## Crystals that contain copper: calculated elastic constant C44 and minimum optical phonon frequency

Using UPET 0.3.1 with PET-OMat-S, elastic constant C44 and minimum optical phonon frequency were calculated for 8 crystals that contain copper. The table gives the results.

```
crystal             C44 (GPa)  min. optical phonon at Γ (cm⁻¹)
Cu5TeSe2S2 (R3m)           10                             24.4
Ni4CuAgSn2 (R3m)           13                             39.2
NaLi2CuS2 (P-6m2)          16                           -133.9
InCuSn (P3m1)              17                             55.6
CdCuAgSiSe4 (I-4)          26                             36.1
BaAl3Cu (I4mm)             46                             95.6
MnFeNi3Cu3 (P-4m2)         95                            132.6
Co3Cu3Pt2 (P4mm)           98                             89.9
```

- A higher minimum optical phonon frequency tends to come with a higher elastic constant C44 in this set.
- Not every pair fits. Cu5TeSe2S2 has 24.4 cm⁻¹ for the minimum optical phonon frequency and NaLi2CuS2 has -133.9 cm⁻¹, but the elastic constant C44 of Cu5TeSe2S2 (10 GPa) is lower than that of NaLi2CuS2 (16 GPa).
- Between Cu5TeSe2S2 (10 GPa) and Co3Cu3Pt2 (98 GPa) lies the whole spread of elastic constant C44 in this table.

Reading the phonon frequencies, a minus sign marks an imaginary mode, and an imaginary mode means the structure is unstable in this form. Calculations of this kind do not show whether all of these crystals can be made. Some exist only on paper.